**Bulk modulus, shear modulus and mean nearest-neighbour distance of crystals that contain silicon**

Using SevenNet 0.13.0 with SevenNet-l3i5, we calculated the bulk modulus, shear modulus and mean nearest-neighbour distance for 8 crystals that contain silicon. The table shows what came out.

| crystal | bulk modulus (GPa) | shear modulus (GPa) | mean nearest-neighbour distance (Å) |
|---|---|---|---|
| Ni4Si3Ge3 (P-6m2) | 147.93 | 23 | 2.37 |
| Si7Ge2Sn2C (Cm) | 68.86 | 25 | 2.27 |
| Ca6SiGeO2 (P4/mmm) | 69.96 | 38 | 2.55 |
| Si9Sn (I-4m2) | 78.51 | 40 | 2.40 |
| NiRuSi2 (P4/mmm) | 249.60 | 51 | 2.49 |
| Zr2CoNi3Si4 (C222) | 184.91 | 57 | 2.38 |
| Si3GeSn2C4 (R3m) | 142.00 | 67 | 2.01 |
| Hf6Co3NiSi6 (Cm) | 177.99 | 68 | 2.45 |

The mean nearest-neighbour distance spans from 2.01 Å for Si3GeSn2C4 to 2.55 Å for Ca6SiGeO2. Knowing the bulk modulus of a crystal here tells us little about its mean nearest-neighbour distance.